So far, 8 tungsten vacancies have been calculated with EAM in LAMMPS, and their maximum shift of a host atom and outward shift of the neighbours are listed in the table.

```
crystal,crystal structure,defect,max. shift of a host atom (Å),mean outward shift of neighbours (Å)
Re2W,P-3m1,"W vacancy, cell of 23 atoms",0.171,0.00
Ta7W,Im-3m,"W vacancy, cell of 31 atoms",0.084,-0.07
TaWMo,I4mm,"W vacancy, cell of 26 atoms",0.097,-0.01
Ta2W,P4/mmm,"W vacancy, cell of 23 atoms",0.102,-0.07
TaW2,Fmmm,"W vacancy, −1.2% biaxial strain in the (001) plane, cell of 35 atoms",0.083,-0.01
WMo,Imma,"W vacancy, cell of 35 atoms",0.067,-0.05
CuW,P4/mmm,"W vacancy, −3% biaxial strain in the (001) plane, cell of 31 atoms",0.399,-0.11
AgW3,P2/m,"W vacancy (site 2 of 2), cell of 23 atoms",0.199,-0.01
```

In this table, outward shift of the neighbours and maximum shift of a host atom show no clear relation to each other. Averaged over the 4 crystals that contain tantalum, the maximum shift of a host atom is 0.091 Å, compared with 0.209 Å for all others.